Results for crystals of four elements: band gap and maximum zone-centre phonon frequency without LO shift

Each row of the table is one of 9 crystals of four elements, with its band gap and maximum zone-centre phonon frequency without LO shift as obtained from r2SCAN calculations in the unnamed code.

```json
[
  {"crystal": "Na2MgC2O6 (R-3)", "band gap (eV)": 5.281, "max. phonon at Γ, no LO shift (cm⁻¹)": 1451},
  {"crystal": "KAl4IO6 (P6/mmm)", "band gap (eV)": 2.292, "max. phonon at Γ, no LO shift (cm⁻¹)": 1095},
  {"crystal": "SrTiAl2O6 (I-42m)", "band gap (eV)": 1.733, "max. phonon at Γ, no LO shift (cm⁻¹)": 808},
  {"crystal": "CaHf2SnO6 (Amm2)", "band gap (eV)": 3.698, "max. phonon at Γ, no LO shift (cm⁻¹)": 795},
  {"crystal": "ZrHfTi2N4 (Pmmm)", "band gap (eV)": 0.000, "max. phonon at Γ, no LO shift (cm⁻¹)": 617},
  {"crystal": "Zr2MoC2N (P3m1)", "band gap (eV)": 0.000, "max. phonon at Γ, no LO shift (cm⁻¹)": 609},
  {"crystal": "Ba2HfTiS6 (Fm-3m)", "band gap (eV)": 0.311, "max. phonon at Γ, no LO shift (cm⁻¹)": 453},
  {"crystal": "NbWSi3Ge (P4mm)", "band gap (eV)": 0.000, "max. phonon at Γ, no LO shift (cm⁻¹)": 415},
  {"crystal": "In5SbAs3P (R3m)", "band gap (eV)": 0.000, "max. phonon at Γ, no LO shift (cm⁻¹)": 307}
]
```

Across most of the table, the crystals with a higher maximum zone-centre phonon frequency without LO shift are also the ones with a larger band gap. This does not hold for ZrHfTi2N4 and Ba2HfTiS6. Although ZrHfTi2N4 has the higher maximum zone-centre phonon frequency without LO shift of the two (617 cm⁻¹ against 453 cm⁻¹), its band gap is smaller, at 0.000 eV against 0.311 eV. The 4 crystals that contain oxygen have a mean band gap of 3.251 eV, against 0.062 eV for the rest.